## Crystals of space group Pmm2: mean nearest-neighbour distance and Young's modulus

Values of mean nearest-neighbour distance and Young's modulus for 16 crystals of space group Pmm2. They were calculated in UPET with PET-OMat-S.

| crystal | mean nearest-neighbour distance (Å) | Young's modulus (GPa) |
|---|---|---|
| NbFePb2O6 | 2.01 | 63 |
| Na4Co4As3P | 2.50 | 64 |
| AlGaBiP | 2.52 | 77 |
| Si2GeSn | 2.47 | 98 |
| Mn3NiPdPt | 2.63 | 113 |
| Ti2TaWSi4 | 2.62 | 127 |
| Ti2NbMoSi4 | 2.61 | 139 |
| Ti2NbAl3Co2 | 2.59 | 150 |
| Ti3WSi4 | 2.62 | 162 |
| IrMoSiGe | 2.61 | 164 |
| MnFe2Co8Pt | 2.50 | 199 |
| MnFe2Ni6Pd3 | 2.58 | 203 |
| Nb5VCoRh | 2.58 | 228 |
| Mn2CoNi | 2.44 | 235 |
| NbWSiC | 2.32 | 246 |
| Ni3Ru5 | 2.59 | 310 |

The mean nearest-neighbour distance of Mn3NiPdPt is 2.63 Å, the largest here. The mean nearest-neighbour distance of NbFePb2O6 is 2.01 Å, the smallest here. No clear trend connects mean nearest-neighbour distance with Young's modulus for these crystals. For MnFe2Ni6Pd3 and Ni3Ru5, the mean nearest-neighbour distance is close (2.58 Å, 2.59 Å). The Young's modulus is 203 GPa for MnFe2Ni6Pd3 and 310 GPa for Ni3Ru5.